The following table gives calculated shear modulus, Debye temperature and longitudinal speed of sound for 7 crystals that contain potassium. The calculations used PBEsol as implemented in VASP 6.6.1.

| crystal | structure | shear modulus (GPa) | elastic Debye temperature (K) | longitudinal speed of sound (km/s) |
|---|---|---|---|---|
| KNiF3 | cubic perovskite | 41.98 | 459.11 | 6.0 |
| KNa3Mg4Sb4 | I4mm | 14.71 | 226.59 | 3.7 |
| K3Mo2ClO7 | P6_3/mmc | 10.88 | 233.72 | 3.6 |
| K3Ag | Cu3Au type | 3.78 | 125.22 | 2.3 |
| K4ZnAsP | R3m | 8.48 | 197.77 | 3.6 |
| K2IClO6 | Pm | 10.18 | 229.54 | 3.3 |
| KPdF3 | cubic perovskite | 20.80 | 293.78 | 4.9 |

The longitudinal speed of sound is highest for KNiF3, with 6.0 km/s, and lowest for K3Ag, with 2.3 km/s. Where the longitudinal speed of sound is higher, the shear modulus is usually higher too. K4ZnAsP has a higher longitudinal speed of sound than K2IClO6 (3.6 km/s against 3.3 km/s), yet its shear modulus is lower, at 8.48 GPa against 10.18 GPa.